### Point defects in crystals that contain tungsten: distance to the site's neighbours, density of states near the Fermi level and change in volume per atom

This table gathers 11 point defects in crystals that contain tungsten and gives the distance to the site's neighbours, density of states near the Fermi level and change in volume per atom of each, as r2SCAN predicts them in the unnamed code.

| crystal | crystal structure | defect | mean distance to neighbours (Å) | DOS within 0.4 eV of the Fermi level (states/eV per atom) | change in volume (%) |
|---|---|---|---|---|---|
| WSiC2 | P6_3mc | Nb-doped, cell of 32 atoms | 2.127 | 0.35 | 0.8 |
| W3MoSi4Ge4 | I4mm | 25% In | 2.777 | 0.25 | 5.5 |
| WMoN2 | Pmc2_1 | Ti-doped, cell of 32 atoms | 2.177 | 0.37 | -0.4 |
| W2C | P-31m | Cr-doped, cell of 27 atoms | 2.014 | 0.56 | -1.1 |
| Al5W | P6_322 | In-doped, cell of 36 atoms | 2.835 | 0.18 | 1.4 |
| TaW3Si7Ge | Cm | 16.7% Ti | 2.634 | 0.22 | 0.5 |
| W | bcc | 3.12% Nb | 2.762 | 0.40 | 0.3 |
| HfWCN | P3m1 | F-doped, cell of 36 atoms | 2.343 | 0.31 | 0.8 |
| WB | I4_1/amd | 5% Ta | 2.366 | 0.29 | 0.4 |
| Al10WMo | P312 | Ga-doped, cell of 48 atoms | 2.784 | 0.18 | 0.1 |
| Ta2WMoP4 | Amm2 | As-doped, cell of 24 atoms | 2.552 | 0.32 | 0.9 |

With a distance to the site's neighbours of 2.762 Å against 2.784 Å, W with 3.12% Nb and Ga-doped Al10WMo look alike, yet their densities of states near the Fermi level differ clearly: 0.40 states/eV per atom for W with 3.12% Nb, 0.18 states/eV per atom for Ga-doped Al10WMo. Sort the crystals by distance to the site's neighbours, and their densities of states near the Fermi level mostly run the other way. The trend does not hold for W with 3.12% Nb and F-doped HfWCN. The distance to the site's neighbours of W with 3.12% Nb (2.762 Å) exceeds that of F-doped HfWCN (2.343 Å), while the density of states near the Fermi level of W with 3.12% Nb (0.40 states/eV per atom) is higher than the 0.31 states/eV per atom of F-doped HfWCN. The mean density of states near the Fermi level reaches 0.41 states/eV per atom in the 3 crystals that contain carbon and 0.28 states/eV per atom in the remaining crystals.